Each row is one of 9 point defects in crystals that contain oxygen, and the columns give its outward shift of the neighbours and maximum gap near the Fermi level as calculated with PBE using VASP 6.6.1.

| crystal | crystal structure | defect | mean outward shift of neighbours (Å) | max. gap near the Fermi level (eV) |
|---|---|---|---|---|
| LaY2ScO6 | R3 | Y-on-La antisite, cell of 40 atoms | −0.097 | 4.25 |
| SiO2 | Pbcn | O vacancy, cell of 23 atoms | −0.042 | 2.92 |
| MgAl2O4 | spinel | O vacancy, cell of 27 atoms | −0.047 | 2.58 |
| MgO | wurtzite | O vacancy, cell of 35 atoms | 0.006 | 2.15 |
| YNbO4 | P2_1 | Nb vacancy, cell of 23 atoms | 0.302 | 2.03 |
| Mg3ZnO4 | Pm-3m | Zn-on-Mg antisite, cell of 32 atoms | 0.028 | 2.01 |
| Na5AgTeO2 | P4/mmm | O vacancy, cell of 35 atoms | −0.149 | 1.11 |
| InGaZnO4 | R3m | O vacancy (next to 3 In and 1 Zn), cell of 27 atoms | −0.087 | 0.89 |
| NaInSO | Pmm2 | In-on-Na antisite, cell of 32 atoms | 0.013 | 0.53 |

There is no clear tendency between maximum gap near the Fermi level and outward shift of the neighbours among these crystals. For the Nb vacancy in YNbO4 the maximum gap near the Fermi level is 2.03 eV and the outward shift of the neighbours 0.302 Å. For the Zn-on-Mg antisite in Mg3ZnO4 these are 2.01 eV and 0.028 Å: nearly the same maximum gap near the Fermi level, clearly different outward shift of the neighbours.